For 11 point defects in crystals that contain aluminium, we calculated the change in volume per atom and density of states near the Fermi level. The calculations used PBEsol and were carried out in VASP.

| crystal | crystal structure | defect | change in volume (%) | DOS within 0.4 eV of the Fermi level (states/eV per atom) |
|---|---|---|---|---|
| AlB2 | P6/mmm | Pb-doped, cell of 54 atoms | 3.9 | 0.12 |
| Al2Pt | antifluorite | Cd-doped, cell of 24 atoms | 1.5 | 0.39 |
| Al4PN3 | P3m1 | 16.7% C | 1.0 | 0.10 |
| AlGa3AsN3 | P3m1 | 16.7% C | 0.5 | 0.13 |
| Ti4Al3Mo | Cm | 25% Nb, −3% biaxial strain in the (100) plane | 0.4 | 0.85 |
| Al4CuRu | R-3m | Cd-doped, cell of 24 atoms | 1.4 | 0.40 |
| AlCo | R-3m | Ga-doped, cell of 32 atoms | 1.2 | 0.88 |
| Al6GaSbP6 | R3m | Hg-doped, cell of 42 atoms | 0.4 | 0.07 |
| AlAg4 | R-3m | 6.25% In | 1.9 | 0.29 |
| TaAl3 | I4/mmm | 3.7% Zn | −0.1 | 0.19 |
| TaNbAl6 | C2/m | 8.33% Sn | 2.6 | 0.25 |

At the top of the change in volume per atom scale sits Pb-doped AlB2, with 3.9 %. At the bottom sits TaAl3 with 3.7% Zn, with −0.1 %. There is no clear link between the density of states near the Fermi level and the change in volume per atom in these crystals.